**Formation energy and volume per atom for a set of crystals that contain gallium**

For 9 crystals that contain gallium, the formation energy and volume per atom given here were calculated with PBE, using VASP. The mean atomic mass follows from the formula, so it is not a calculated result.

| crystal | formation energy (eV/atom) | volume per atom (Å³) | mean atomic mass (u) |
|---|---|---|---|
| Zn3GaPt3Sn (Amm2) | -0.329 | 16.2 | 121.23 |
| CaZrGa2Pb2 (Amm2) | -0.236 | 25.5 | 114.19 |
| GdGa2Fe (Cmmm) | -0.406 | 19.1 | 88.14 |
| Tb2CrGa6Ge2 (P4/mmm) | -0.369 | 19.1 | 84.86 |
| Ga3In (P6_3/mmc) | 0.046 | 21.3 | 81.00 |
| Al3Ga3Sb2As4 (Pm) | -0.295 | 25.8 | 69.44 |
| TiGa5Co (P4/mmm) | -0.329 | 15.5 | 65.06 |
| GaCuO2 (Cmmm) | -1.112 | 13.0 | 41.32 |
| AlGa3O6 (R32) | -2.103 | 9.8 | 33.21 |

In general, the formation energy tends to be higher where the volume per atom is larger, though not in every case. GdGa2Fe goes against this trend. Its volume per atom is larger than that of TiGa5Co, 19.1 Å³ against 15.5 Å³. Yet its formation energy is lower, -0.406 eV/atom against -0.329 eV/atom. The tendency is broken again by Al3Ga3Sb2As4 and Ga3In. With 25.8 Å³, the volume per atom of Al3Ga3Sb2As4 is larger than the 21.3 Å³ of Ga3In, whereas its formation energy is lower, at -0.295 eV/atom compared with 0.046 eV/atom. Among these crystals, Ga3In has the highest formation energy, at 0.046 eV/atom, and AlGa3O6 the lowest, at -2.103 eV/atom.